Calculated Fermi velocity and density of states near the Fermi level for elemental crystals

This page collects 17 elemental crystals together with their Fermi velocity and density of states near the Fermi level, which we calculated with AM05 using Elk. These calculations start from structures that had already been relaxed with r2SCAN.

| crystal | mean Fermi velocity (×10⁵ m/s) | DOS within 0.2 eV of the Fermi level (states/eV per atom) |
|---|---|---|
| Pd (fcc) | 2.86 | 2.187 |
| Zr (bcc) | 3.86 | 1.768 |
| Sr (bcc) | 2.67 | 1.376 |
| Ta (bcc) | 5.88 | 1.362 |
| Rh (fcc) | 6.06 | 1.311 |
| W (fcc) | 4.66 | 1.305 |
| Ba (bcc) | 3.60 | 1.278 |
| Ta (fcc) | 5.57 | 1.232 |
| W (hcp) | 5.15 | 0.969 |
| Sn (I4/mmm) | 15.18 | 0.525 |
| Li (R-3m) | 7.72 | 0.502 |
| W (bcc) | 8.07 | 0.448 |
| Cu (P6_3/mmc) | 9.65 | 0.313 |
| Au (fcc) | 13.23 | 0.291 |
| Ag (bcc) | 13.59 | 0.287 |
| Cu (Cmcm) | 9.92 | 0.281 |
| Ag (fcc) | 13.94 | 0.270 |

Sorting the table by Fermi velocity shows the density of states near the Fermi level mostly falling, so crystals with a higher Fermi velocity usually have a lower density of states near the Fermi level. One exception to this is Sn, which has a higher Fermi velocity than Cu (Cmcm) (15.18 ×10⁵ m/s against 9.92 ×10⁵ m/s), yet its density of states near the Fermi level of 0.525 states/eV per atom is higher than the 0.281 states/eV per atom of Cu (Cmcm). Of all the crystals in the table, Pd has the highest density of states near the Fermi level at 2.187 states/eV per atom, while Ag (fcc) has the lowest at 0.270 states/eV per atom.